For 11 crystals that contain oxygen we compute the band gaps with HSE06 in VASP 6.6.1. The table gives the values. We first relax all structures with r2SCAN and then run the calculations on them. We take the mean atomic mass directly from the formula, not from the calculations.

| crystal | mean atomic mass (u) | band gap (eV) |
|---|---|---|
| HfPbO3 (P6_3/mmc) | 86.74 | 4.15 |
| HfCdO3 (R-3) | 67.78 | 4.62 |
| HfZnO3 (R-3) | 58.37 | 5.75 |
| ZrHf2TiO8 (C2/m) | 52.01 | 4.13 |
| SnO2 (P3_121) | 50.24 | 3.43 |
| BaZrTiSnO6 (P4mm) | 49.11 | 2.34 |
| LuAl2CNO (R-3m) | 45.16 | 1.08 |
| K3SbO4 (P-43n) | 37.88 | 4.41 |
| ZrTiN2O (I4mm) | 36.62 | 2.12 |
| NaLaTi2O6 (Imm2) | 35.36 | 3.46 |
| Cu3Si4O12 (Im-3) | 26.05 | 0.00 |

The table shows a tendency for the band gap to increase with the mean atomic mass. A case that does not fit is the comparison of SnO2 (mean atomic mass 50.24 u, band gap 3.43 eV) with K3SbO4 (mean atomic mass 37.88 u, band gap 4.41 eV), where the higher mean atomic mass is accompanied by a smaller band gap. Among the crystals, HfZnO3 reaches the largest band gap with 5.75 eV, while Cu3Si4O12 shows the smallest band gap with 0.00 eV.